**Point defects in crystals that contain lead and their calculated change in volume per atom and distance to the site's neighbours**

For 6 point defects in crystals that contain lead, the change in volume per atom and distance to the site's neighbours given here were obtained from r2SCAN calculations carried out with the unnamed plane-wave code.

| crystal | crystal structure | defect | change in volume (%) | mean distance to neighbours (Å) |
|---|---|---|---|---|
| PbCl2 | Pnma | Ga-doped, cell of 24 atoms | −0.4 | 2.9144 |
| ThPbI5Br | Cc | Ta-doped, cell of 32 atoms | −2.7 | 2.7637 |
| Ni3Pb2S2 | R-3m | Zn-doped, cell of 28 atoms | 1.9 | 2.2393 |
| SnPb4TeSe4 | Cm | Al-doped, cell of 30 atoms | −2.2 | 2.6742 |
| PbO2 | Pnma | 6.25% S | 9.8 | 2.6200 |
| Si5Ge6Pb | P3m1 | As-doped, cell of 36 atoms | 0.3 | 2.6033 |

In general, a larger change in volume per atom goes along with a smaller distance to the site's neighbours in this set. This is not without exceptions. Ga-doped PbCl2, whose change in volume per atom of −0.4 % is larger than that of Ta-doped ThPbI5Br (−2.7 %), has a distance to the site's neighbours of 2.9144 Å, which is larger than the 2.7637 Å of Ta-doped ThPbI5Br. The change in volume per atom is largest for PbO2 with 6.25% S, at 9.8 %, and smallest for Ta-doped ThPbI5Br, at −2.7 %.